A table of crystals that contain sulfur: minimum direct gaps

Using LDA in GPAW, we calculated the minimum direct gaps of 7 crystals that contain sulfur, and the results are collected in the table below. The crystal structures had already been relaxed with PBEsol before these calculations were made. The mean atomic mass is given by the formula of each crystal, not by the calculations.

```
crystal     structure  minimum direct gap (eV)  mean atomic mass (u)
Mg6SeS5          P3m1                    2.545                  32.1
Na3SbS4         I-43m                    1.676                  39.9
Sc2Cu2SeS3         C2                    1.287                  49.0
ZrS2         P4_2/nmc                    0.748                  51.8
Mg4Te2SeS          Cm                    1.416                  57.9
Zn2TeS          P-4m2                    0.855                  72.6
CdPb2Te2S       P-3m1                    0.577                 135.7
```

Mg6SeS5 has the largest minimum direct gap in the table, 2.545 eV, and CdPb2Te2S the smallest minimum direct gap, 0.577 eV. The minimum direct gap and the mean atomic mass pull in opposite directions for most of these crystals, a larger minimum direct gap generally coming with a lower mean atomic mass. The comparison of Mg4Te2SeS with Sc2Cu2SeS3 goes against the trend. With 1.416 eV to 1.287 eV, Mg4Te2SeS has the larger minimum direct gap, but with 57.9 u to 49.0 u, its mean atomic mass is the higher of the two. A mean minimum direct gap of 1.749 eV for the 3 crystals that contain selenium compares with 0.964 eV for all the others.